Here are the effective hole mass and effective electron mass I got for 14 crystals of three elements. All values were calculated in CP2K with LDA.

```
crystal   structure  hole mass (mₑ)  electron mass (mₑ)
AlBi3O6          R3            1.54                1.33
TiSiS4        P-4m2            0.96                1.11
BiVO4      I4_1/amd            0.74                1.09
Ca3GeS         Pnma            0.77                1.08
TiSiO4         Cmmm            1.78                0.81
K7NaS4        P-43m            2.88                0.35
Si2SnC3       I-4m2            0.47                0.28
Na8Se3O       Pm-3m            1.17                0.23
Ga2Se3S2         Cm            0.30                0.19
KMgP         P4/nmm            0.65                0.18
MgCdSe2       P-4m2            0.29                0.12
MgZn3Se4        R3m            0.25                0.10
MgHgS2         P3m1            0.23                0.09
Ga4As3P          Pc            0.10                0.05
```

In terms of effective electron mass, AlBi3O6 was at the top with 1.33 mₑ and Ga4As3P at the bottom with 0.05 mₑ. There was a general tendency for a larger effective hole mass to go with a larger effective electron mass. One exception was K7NaS4: its effective hole mass was larger than that of TiSiS4 (2.88 mₑ against 0.96 mₑ), yet its effective electron mass was smaller (0.35 mₑ against 1.11 mₑ). I split the table into the 4 crystals that contain magnesium and the remainder. The mean effective electron mass was 0.12 mₑ for the first group and 0.65 mₑ for the second.